We calculated the net spin moment per atom and mean nearest-neighbour distance of 11 films with (100) faces with PBEsol, using Quantum ESPRESSO, and collect the values below.

\begin{tabular}{lrrrr}
\hline
crystal & crystal structure & film & net moment per atom (μB) & mean nearest-neighbour distance (Å) \\
\hline
MnFeNi(100) & I4mm & 3.6 Å & 2.251 & 2.3714 \\
Fe2Co5(100) & C2/m & 12.2 Å & 1.949 & 2.3950 \\
MnCoSi(100) & Pnma & 5.6 Å & 1.337 & 2.2701 \\
CaMnSn(100) & P4/nmm & 11.1 Å & 1.227 & 2.8088 \\
RbMnTe2(100) & I-4m2 & 6.5 Å & 1.000 & 2.8126 \\
MgFeF4(100) & Cmmm & 10.0 Å & 0.667 & 1.9769 \\
CrO2(100) & – & 9 Å, O at the surface & 0.667 & 1.8238 \\
Mn2AlB2(100) & Cmmm & 5.7 Å & 0.524 & 1.9910 \\
VO2(100) & P4\_2/mnm & 9.1 Å & 0.333 & 1.8275 \\
NbVO4(100) & Imm2 & 7.9 Å & 0.333 & 1.8349 \\
TiVO4(100) & P-42\_1m & 6.8 Å & 0.164 & 1.8217 \\
\hline
\end{tabular}

The net spin moment per atom spans from 0.164 μB for TiVO4(100) to 2.251 μB for MnFeNi(100). As the mean nearest-neighbour distance grows, the net spin moment per atom tends to grow with it, though not in every case. An exception appears between RbMnTe2(100) (mean nearest-neighbour distance 2.8126 Å, net spin moment per atom 1.000 μB) and MnFeNi(100) (mean nearest-neighbour distance 2.3714 Å, net spin moment per atom 2.251 μB). The mean nearest-neighbour distance is larger for RbMnTe2(100), but its net spin moment per atom is smaller. Crystals that contain vanadium (3 in the table) reach a mean net spin moment per atom of 0.277 μB, compared with 1.203 μB for the rest.